Minimum direct gaps for a set of crystals that contain tellurium

Calculations with HSE06@PBE in GPAW 26.7.0 provided the minimum direct gaps of the 11 crystals that contain tellurium in the table. Atomic positions and cell parameters were taken from earlier relaxations with r2SCAN. The mean atomic mass is not a calculated result but follows directly from the chemical formula.

```
crystal             mean atomic mass (u)  minimum direct gap (eV)
MgAlInTe2S2 (C2)                   69.35                      2.2
Al2TeS2 (I4_1md)                   49.14                      3.7
Ga2HgTe4 (I-4)                    121.49                      1.4
Zn3CdTeSeS2 (Cm)                   72.41                      1.3
Zn6Te5S (P31m)                     88.53                      1.9
ZnCd3Te2Se2 (Cm)                  101.97                      1.2
Cd2TeSe (P-4m2)                   107.85                      1.1
Cd4TeSe2S (Pmm2)                   95.91                      1.1
SrGeTeO6 (P312)                    42.65                      5.3
Cd3TeSe2 (P6_3mc)                 103.80                      0.8
BaLiLaTeO6 (F-43m)                 50.68                      5.7
```

Among the listed crystals, the minimum direct gap is largest for BaLiLaTeO6 (5.7 eV) and smallest for Cd3TeSe2 (0.8 eV). Crystals with a larger minimum direct gap tend to have a lower mean atomic mass, although not without exception. Ga2HgTe4 and Cd4TeSe2S do not follow this trend. Ga2HgTe4 has the larger minimum direct gap (1.4 eV against 1.1 eV), but its mean atomic mass is higher (121.49 u against 95.91 u). A mean minimum direct gap of 1.1 eV is found for the 5 crystals that contain selenium, and one of 3.4 eV for the rest.